## Point defects in crystals that contain barium: defect formation energy, outward shift of the neighbours and maximum shift of a host atom

Below are 8 point defects in crystals that contain barium. For each, the defect formation energy, outward shift of the neighbours and maximum shift of a host atom are given. The values come from r2SCAN+D3(BJ) calculations in the unnamed plane-wave code.

| crystal | crystal structure | defect | defect formation energy (eV) | mean outward shift of neighbours (Å) | max. shift of a host atom (Å) |
|---|---|---|---|---|---|
| BaAgBi | P6_3/mmc | Ag vacancy, cell of 23 atoms | 0.423 | −0.060 | 0.060 |
| AcBa3 | P6_3/mmc | Ac vacancy, cell of 23 atoms | 1.017 | −0.027 | 0.117 |
| BaY2O4 | spinel | Ba vacancy, cell of 27 atoms | 9.416 | 0.090 | 0.120 |
| BaCaAu2Sb2 | P-3m1 | Au vacancy, cell of 23 atoms | 0.756 | −0.120 | 0.150 |
| Ba3MgTaNbO9 | P3m1 | Ba vacancy (site 1 of 3), cell of 29 atoms | 10.341 | 0.029 | 0.167 |
| Ba2LaTaO6 | R-3 | O vacancy, cell of 29 atoms | 6.862 | −0.006 | 0.190 |
| Ba2TiSnO6 | Fm-3m | O vacancy, cell of 29 atoms | 4.315 | 0.018 | 0.253 |
| Ba2CuHgS4 | P4/mmm | Hg vacancy, cell of 31 atoms | 1.572 | 0.258 | 0.629 |

There is a positive tendency. Where the defect formation energy is higher, the outward shift of the neighbours is mostly larger too. Not every pair fits. For the Ba vacancy in Ba3MgTaNbO9 the defect formation energy is 10.341 eV and the outward shift of the neighbours is 0.029 Å. For the Hg vacancy in Ba2CuHgS4 they are 1.572 eV and 0.258 Å. The outward shift of the neighbours of the Ba vacancy in Ba3MgTaNbO9 is smaller, although its defect formation energy is higher. The defect formation energy is highest for the Ba vacancy in Ba3MgTaNbO9, 10.341 eV, and lowest for the Ag vacancy in BaAgBi, 0.423 eV. Split the table. The 4 crystals that contain oxygen average 7.734 eV in defect formation energy. The others average 0.942 eV.

Each defect is neutral. Its energy assumes atoms are exchanged with the pure elements.